Here we have 6 point defects in crystals that contain calcium, and for each one the table lists the outward shift of the neighbours, gap between filled and empty levels and maximum shift of a host atom, all calculated with r2SCAN in VASP.

| crystal | crystal structure | defect | mean outward shift of neighbours (Å) | gap between filled and empty levels (eV) | max. shift of a host atom (Å) |
|---|---|---|---|---|---|
| CaH2 | Pnma | Ca vacancy, cell of 23 atoms | 0.422 | 2.849 | 2.780 |
| CaMg2As2 | P-3m1 | Ca-on-Mg antisite, cell of 30 atoms | 0.120 | 1.696 | 0.134 |
| Ca3PI3 | I4_132 | P vacancy, cell of 27 atoms | 0.097 | 0.000 | 0.099 |
| SrCaTi2O6 | I-42m | Sr-on-Ca antisite, cell of 40 atoms | 0.066 | 2.562 | 0.102 |
| Sr3CaSi8 | R32 | Si vacancy (site 2 of 2), cell of 23 atoms | -0.028 | 0.000 | 0.408 |
| CaGaGeH | P3m1 | H vacancy, cell of 35 atoms | -0.144 | 0.000 | 0.144 |

On the whole, outward shift of the neighbours and gap between filled and empty levels go up together, in the sense that crystals whose outward shift of the neighbours is larger mostly have a larger gap between filled and empty levels. Not every pair fits. With 0.120 Å, the Ca-on-Mg antisite in CaMg2As2 has a larger outward shift of the neighbours than the Sr-on-Ca antisite in SrCaTi2O6 (0.066 Å), and still its gap between filled and empty levels of 1.696 eV is smaller than that of the Sr-on-Ca antisite in SrCaTi2O6, 2.562 eV.